For 10 films that contain aluminium, the mean nearest-neighbour distance, minimum direct gap, ionisation energy and electron affinity were calculated with PBEsol. The calculations were performed with Quantum ESPRESSO 7.5, and the results are collected in the table.

| crystal | crystal structure | film | mean nearest-neighbour distance (Å) | minimum direct gap (eV) | ionisation energy (eV) | electron affinity (eV) |
|---|---|---|---|---|---|---|
| YAlO3(11-20) | R-3c | 5.3 Å | 1.91 | 4.1 | 6.393 | 2.3 |
| Al3GaO6(0001) | – | 9 Å, Ga at the surface | 1.82 | 4.0 | 6.369 | 2.4 |
| GaAl3N4(11-20) | P3m1 | 7.8 Å | 1.85 | 2.4 | 5.710 | 3.3 |
| Al4N3F3(100) | C2 | 8.1 Å | 1.85 | 1.5 | 4.804 | 3.3 |
| Al2GaN3(010) | Imm2 | 9.4 Å | 1.86 | 2.4 | 5.700 | 3.5 |
| Al2GaP2N(11-20) | P3m1 | 3.6 Å | 2.07 | 1.8 | 5.670 | 3.9 |
| Al2BSbAs2(100) | Imm2 | 3.9 Å | 2.19 | 1.6 | 5.408 | 3.9 |
| AlAs(11-20) | wurtzite | 8.0 Å | 2.43 | 1.6 | 5.540 | 3.9 |
| Al2B2PN3(010) | Cm | 4.0 Å | 1.66 | 0.7 | 5.045 | 4.5 |
| AlIn2N3(110) | – | 11 Å, Al at the surface | 2.01 | 0.5 | 5.303 | 5.0 |

The largest electron affinity in the table is found for AlIn2N3(110), at 5.0 eV, and the smallest for YAlO3(11-20), at 2.3 eV. The electron affinities and minimum direct gaps in the table are broadly anticorrelated: crystals with a larger electron affinity mostly show a smaller minimum direct gap. This trend is not followed by Al2GaP2N(11-20) and Al4N3F3(100). For Al2GaP2N(11-20), the electron affinity is 3.9 eV and the minimum direct gap is 1.8 eV, while for Al4N3F3(100) they are 3.3 eV and 1.5 eV. Thus the electron affinity of Al2GaP2N(11-20) is larger, but its minimum direct gap is larger. When the crystals are divided according to whether they contain nitrogen, the mean electron affinity is 3.9 eV for the 6 that do and 3.1 eV for those that do not.